## Computed minimum direct gap and mean nearest-neighbour distance for a set of films with (001) faces

This table gathers calculated values of the minimum direct gap and mean nearest-neighbour distance for 14 films with (001) faces. All of them come from PBE calculations run in GPAW.

| crystal | crystal structure | film | minimum direct gap (eV) | mean nearest-neighbour distance (Å) |
|---|---|---|---|---|
| SnO2(001) | – | 8 Å, Sn at the surface | 0.485 | 2.025 |
| PbSe(001) | rock salt | 9.3 Å | 0.776 | 3.007 |
| NaMgAs(001) | P4/nmm | 14.4 Å | 1.001 | 2.849 |
| PbTe(001) | rock salt | 19.7 Å | 1.039 | 3.120 |
| BaSrTe2(001) | – | 13 Å, Ba at the surface | 1.607 | 3.352 |
| Na3AsS4(001) | P-42_1c | 18.0 Å | 1.651 | 2.458 |
| TiO2(001) | – | 7 Å, O at the surface | 2.024 | 1.940 |
| CsI3(001) | Pnma | 5.2 Å | 2.098 | 3.186 |
| ZnO(001) | rock salt | 4.3 Å | 2.122 | 2.134 |
| HfSnO4(001) | P2/c | 7.9 Å | 2.145 | 2.065 |
| Al2O3(001) | C2/m | 11.0 Å | 2.696 | 1.785 |
| Sr3Ca2O5(001) | – | 13 Å, Ca at the surface | 2.970 | 2.435 |
| TlI(001) | – | 8 Å, Tl at the surface | 3.008 | 3.219 |
| CsCl(001) | – | 11 Å, Cs at the surface | 4.624 | 3.507 |

No clear connection between the minimum direct gap and the mean nearest-neighbour distance can be seen in these results. The crystals CsI3(001) and ZnO(001) have nearly the same minimum direct gap (2.098 eV and 2.122 eV) but clearly different values of mean nearest-neighbour distance, 3.186 Å and 2.134 Å respectively. Looking at the minimum direct gap column, CsCl(001) stands at the top with 4.624 eV, whereas SnO2(001), at 0.485 eV, has the smallest minimum direct gap of the table.